## Properties of films that contain phosphorus: band gap, electron affinity and mean nearest-neighbour distance

This table gives calculated band gap, electron affinity and mean nearest-neighbour distance for 6 films that contain phosphorus. The calculations used PBEsol and were run in GPAW.

| crystal | crystal structure | film | band gap (eV) | electron affinity (eV) | mean nearest-neighbour distance (Å) |
|---|---|---|---|---|---|
| In3SbAsP(100) | Imm2 | 10.9 Å | 0.492 | 4.2 | 2.613 |
| AlIn3As2P2(010) | Cm | 4.1 Å | 1.677 | 3.7 | 2.436 |
| Al2AsP(11-20) | P3m1 | 3.9 Å | 2.042 | 3.8 | 2.332 |
| Al5As2P3(100) | Imm2 | 3.9 Å | 2.082 | 3.8 | 2.324 |
| BP(110) | zinc blende | 14.4 Å | 0.263 | 5.2 | 1.936 |
| B2PN(11-20) | P3m1 | 5.8 Å | 0.816 | 4.5 | 1.568 |

Across the table, the electron affinity is usually smaller where the band gap is larger. Compared with AlIn3As2P2(010), Al5As2P3(100) has a larger band gap (2.082 eV versus 1.677 eV) but a larger electron affinity (3.8 eV versus 3.7 eV), contrary to the general pattern. For the 3 crystals that contain aluminium, the mean band gap comes to 1.934 eV, whereas the other crystals average 0.524 eV. Among these crystals, Al5As2P3(100) shows the largest band gap (2.082 eV), while BP(110) shows the smallest (0.263 eV).